# Point defects in crystals that contain silicon: change in volume per atom and distance to the site's neighbours

For 16 point defects in crystals that contain silicon I give here the change in volume per atom and distance to the site's neighbours. The values come from my own calculations with MACE-MPA-0, run in MACE 0.3.16.

```
crystal    crystal structure                      defect  change in volume (%)  mean distance to neighbours (Å)
Si4SnC5                 P3m1   N-doped, cell of 30 atoms                -0.494                            1.980
Si2GeO6                   C2  Ag-doped, cell of 36 atoms                 6.084                            1.968
Si2Ge3Sn                  Cm   B-doped, cell of 36 atoms                -2.098                            2.182
Si3N4                  I-43d  Al-doped, cell of 28 atoms                 1.205                            1.866
Si2GeSn                 P3m1                      25% In                 5.326                            2.839
Si4Ge7Sn3                 Cm                    7.14% As                 0.269                            2.577
Si2GeC                  P3m1                      25% Ga                 0.334                            2.429
Si11Sn                  P3m1   P-doped, cell of 48 atoms                -0.546                            2.386
Si3Ge2C                 P3m1                    16.7% Sb                 6.485                            2.376
SiO2                  C222_1                    4.17% As                 2.552                            2.325
AlCo2Si2               P-3m1  Sn-doped, cell of 45 atoms                 1.266                            2.479
Si3Ge3Sn2                 Cm  Al-doped, cell of 32 atoms                -1.006                            2.513
MoSiC2                 P-4m2                    12.5% Cr                -0.917                            1.943
CaSiSnO5                C2/c  Ge-doped, cell of 32 atoms                 1.242                            1.776
Ba5Si3                P4/ncc  As-doped, cell of 32 atoms                -0.370                            2.547
Si2Ge3C                 P3m1  Mg-doped, cell of 24 atoms                 0.118                            2.512
```

The distance to the site's neighbours does not follow the change in volume per atom in any clear way here. Among the crystals that contain oxygen, 3 in all, the distance to the site's neighbours averages 2.023 Å. The remaining crystals average 2.356 Å. Of the crystals listed, Si2GeSn with 25% In has the largest distance to the site's neighbours, 2.839 Å, and Ge-doped CaSiSnO5 the smallest, 1.776 Å.